## Films with (100) faces that contain oxygen: density of states near the Fermi level, mean nearest-neighbour distance and band gap

I ran LDA calculations in VASP for 10 films with (100) faces that contain oxygen. The table gives their density of states near the Fermi level, mean nearest-neighbour distance and band gap.

```
crystal          crystal structure                     film  DOS within 0.2 eV of the Fermi level (states/eV per atom)  mean nearest-neighbour distance (Å)  band gap (eV)
VO2(100)                         –   11 Å, O at the surface                                                       0.65                                 1.83            0.0
TiWO4(100)                   I-4m2                    5.8 Å                                                       0.39                                 1.86            0.0
Bi2TeO2(100)                I4/mmm                    5.9 Å                                                       0.20                                 2.42            0.0
V5Se2O8(100)                     –  11 Å, Se at the surface                                                       0.66                                 1.90            0.0
MoSnO4(100)                   Cmmm                   13.2 Å                                                       0.50                                 1.99            0.0
Li3AlMo2O6(100)               C2/m                    9.0 Å                                                       0.34                                 1.92            0.0
Ca2CuCl2O2(100)             I4/mmm                    9.5 Å                                                       0.22                                 2.25            0.0
NbWO4(100)                    Cmmm                   13.9 Å                                                       0.51                                 1.96            0.0
VIrO4(100)                    Cmmm                    6.3 Å                                                       0.82                                 1.86            0.0
V5S2O8(100)                      –   11 Å, S at the surface                                                       0.71                                 1.88            0.0
```

The mean nearest-neighbour distance ranges from 1.83 Å for VO2(100) to 2.42 Å for Bi2TeO2(100). Crystals with a larger mean nearest-neighbour distance mostly have a lower density of states near the Fermi level. It is a tendency, not a strict rule. V5Se2O8(100) is one case that doesn't fit. Its mean nearest-neighbour distance of 1.90 Å is larger than the 1.86 Å of TiWO4(100). Its density of states near the Fermi level of 0.66 states/eV per atom is higher than the 0.39 states/eV per atom of TiWO4(100). Similar mean nearest-neighbour distance doesn't mean similar density of states near the Fermi level here. V5Se2O8(100) and Li3AlMo2O6(100) have 1.90 Å and 1.92 Å for the first, and 0.66 states/eV per atom and 0.34 states/eV per atom for the second.